Computed density, volume per atom and basal-plane Drude plasma energy for crystals of three elements

This table gives calculated density, volume per atom and basal-plane Drude plasma energy for 6 crystals of three elements. The calculations used LDA and were run in SIESTA. Unlike the other columns, the mean atomic mass needs no calculation. The formula gives it.

```
crystal  structure  density (g/cm³)  volume per atom (Å³)  mean atomic mass (u)  basal-plane Drude plasma energy (eV)
Hf2InC         R3m             12.0                16.749                 121.0                                  4.74
CoPtO2        R-3m             12.1                 9.837                  71.5                                  5.72
CuAgRu        P3m1             11.1                13.530                  90.8                                  7.02
AlCuAg        P3m1              7.8                14.087                  66.1                                  7.52
CuAuSn2      P-3m1             10.5                19.728                 124.5                                  8.46
In2CuAu      P-3m1             10.5                19.320                 122.5                                  8.62
```

On the whole, the density drops as the basal-plane Drude plasma energy rises, though not in every case. Compare In2CuAu and AlCuAg. The basal-plane Drude plasma energy is 8.62 eV for In2CuAu and 7.52 eV for AlCuAg, so In2CuAu has the higher basal-plane Drude plasma energy. Still, its density of 10.5 g/cm³ is higher than the 7.8 g/cm³ of AlCuAg.